Progress table: minimum direct gap and density of crystals that contain hafnium

This report covers 12 crystals that contain hafnium. For each of them I calculated the minimum direct gap and density with PBEsol in Quantum ESPRESSO 7.5, and the table gives the values.

```
crystal              minimum direct gap (eV)  density (g/cm³)
HfTi3O8 (Cmmm)                           2.1             5.73
ZrHfTi2O8 (P422)                         3.0             6.60
KScHf2O6 (P4/mmm)                        2.1             6.85
ZrHfS4 (P4/nbm)                          0.7             5.53
KScHf2O6 (I-42m)                         3.3             7.17
ZrHfN2O (I4mm)                           2.0             6.02
LiHf2BiO6 (R3)                           3.1             8.71
Sr3ZrHf2O9 (P4/mmm)                      3.7             6.80
ZrHfSi2O8 (I-4)                          4.5             6.46
NaHfCuN2 (P-4m2)                         0.8             6.36
KLaHf2S6 (P4/mmm)                        0.8             5.10
HfGe2N4 (Pm)                             1.7             6.59
```

I find the largest minimum direct gap for ZrHfSi2O8, at 4.5 eV, and the smallest minimum direct gap for ZrHfS4, at 0.7 eV. As far as I can see, the density tends to follow the minimum direct gap: where the minimum direct gap is larger, the density is usually higher too. The trend fails for ZrHfSi2O8 and KScHf2O6 (P4/mmm). ZrHfSi2O8 leads in minimum direct gap, 4.5 eV to 2.1 eV, and yet its density of 6.46 g/cm³ is lower than the 6.85 g/cm³ of KScHf2O6 (P4/mmm). I also found HfTi3O8 and HfGe2N4 to go against the trend. The minimum direct gap of HfTi3O8 is larger, at 2.1 eV compared with 1.7 eV for HfGe2N4, but its density is lower, at 5.73 g/cm³ against 6.59 g/cm³. Averaged over the 8 crystals that contain oxygen, the minimum direct gap is 3.0 eV. For the rest it is 1.0 eV.

Whether all of these crystals can actually be made is not shown by calculations like these, and some of them exist only on paper.